**Computed mean nearest-neighbour distance, density and minimum direct gap of crystals of three elements**

We calculated the mean nearest-neighbour distance, density and minimum direct gap of 7 crystals of three elements with HSE06+D3. The calculations were run in VASP 6.6.1, and the results are collected in the table below.

```
crystal  structure  mean nearest-neighbour distance (Å)  density (g/cm³)  minimum direct gap (eV)
H4C8N          P-1                                1.168              1.4                    2.262
AuCN          P6mm                                1.414              6.7                    2.925
GeSbTe3        R-3                                2.648              5.9                    0.630
P2Te2S        R-3m                                2.615              5.1                    1.092
Al2TeSe       P3m1                                2.542              3.8                    2.302
H12C11S        P-1                                1.166              1.3                    3.544
InBi3S6        R3m                                2.706              6.1                    1.601
```

Of the crystals listed, H12C11S has the largest minimum direct gap, at 3.544 eV, and GeSbTe3 has the smallest minimum direct gap, at 0.630 eV. As a rule, crystals with a larger mean nearest-neighbour distance have a smaller minimum direct gap, though the tendency is not strict. One exception is AuCN. Its mean nearest-neighbour distance is larger than that of H4C8N (1.414 Å against 1.168 Å), yet its minimum direct gap is larger (2.925 eV against 2.262 eV).